**Computed density, lattice parameter c and mean nearest-neighbour distance of crystals of the WC type**

We calculated the density, lattice parameter c and mean nearest-neighbour distance of 6 crystals of the WC type. The method was r2SCAN+D3(BJ)-ATM, and the program was the unnamed code. The results are in the table. We did not calculate the mean atomic mass. We read it off the chemical formula.

```
crystal,density (g/cm³),c (Å),mean atomic mass (u),mean nearest-neighbour distance (Å)
TiTe,6.97,3.63,88,2.779
ZrTe,7.59,3.86,109,2.915
HfAl,8.88,4.82,103,2.980
LuTe,9.22,3.96,151,3.036
MoP,7.38,3.18,63,2.446
LuSc,6.88,5.28,110,3.293
```

A larger mean nearest-neighbour distance generally went with a larger lattice parameter c. This was a tendency, not a strict rule. An exception appeared with LuTe. Its mean nearest-neighbour distance of 3.036 Å exceeded the 2.980 Å of HfAl. Its lattice parameter c of 3.96 Å was nonetheless smaller than that of HfAl, which was 4.82 Å. The lattice parameter c was largest for LuSc (5.28 Å) and smallest for MoP (3.18 Å).